This table contains calculated minimum direct gap, surface energy and mean nearest-neighbour distance for 16 films with (110) faces. Method: PBEsol. Program: VASP.

```
crystal       crystal structure    film  minimum direct gap (eV)  surface energy (J/m²)  mean nearest-neighbour distance (Å)
PbSnS2(110)              P4/mmm   8.7 Å                      0.2                    0.3                               2.8013
Mg2Sn(110)         antifluorite   9.5 Å                      0.3                    0.7                               2.8810
MgF2(110)                rutile   9.8 Å                      5.8                    0.7                               1.9490
GaAlAs2(110)             Pmn2_1   3.6 Å                      0.3                    1.0                               2.4324
HfO2(110)              I4_1/amd   5.6 Å                      3.9                    1.7                               1.9466
TiO2(110)              P4_2/mnm   6.5 Å                      2.4                    0.4                               1.8482
BeTe(110)           zinc blende  11.9 Å                      2.1                    0.5                               2.3974
PbTe(110)             rock salt  13.7 Å                      0.8                    0.4                               3.0653
Cs2NiF6(110)              Fm-3m   6.2 Å                      1.7                    0.2                               2.0596
CdS(110)            zinc blende   4.2 Å                      2.1                    0.4                               2.4478
Mg4ZnO5(110)               I4/m   9.4 Å                      2.8                    1.7                               2.0162
ZnSnAs2(110)              I-42d  10.3 Å                      0.4                    0.7                               2.4845
LuVO4(110)             I4_1/amd   4.9 Å                      3.0                    0.8                               1.7864
Ba2S3(110)               I4_1md   8.3 Å                      2.1                    0.4                               2.6303
SnO2(110)              I4_1/amd   7.1 Å                      1.7                    1.4                               2.0076
ZnSe(110)           zinc blende   8.0 Å                      1.9                    0.4                               2.3940
```

Across the table, the minimum direct gap ranges from 0.2 eV for PbSnS2(110) to 5.8 eV for MgF2(110). The table shows a tendency for the minimum direct gap to be smaller in crystals whose mean nearest-neighbour distance is larger. The tendency does not hold in every case. Compare BeTe(110) and SnO2(110): the former has the larger mean nearest-neighbour distance (2.3974 Å against 2.0076 Å), but its minimum direct gap is larger (2.1 eV against 1.7 eV). The comparison of CdS(110) with Cs2NiF6(110) is also not in line with the tendency: CdS(110) has the larger mean nearest-neighbour distance of the two (2.4478 Å for CdS(110), 2.0596 Å for Cs2NiF6(110)), and nevertheless its minimum direct gap is larger (2.1 eV for CdS(110), 1.7 eV for Cs2NiF6(110)).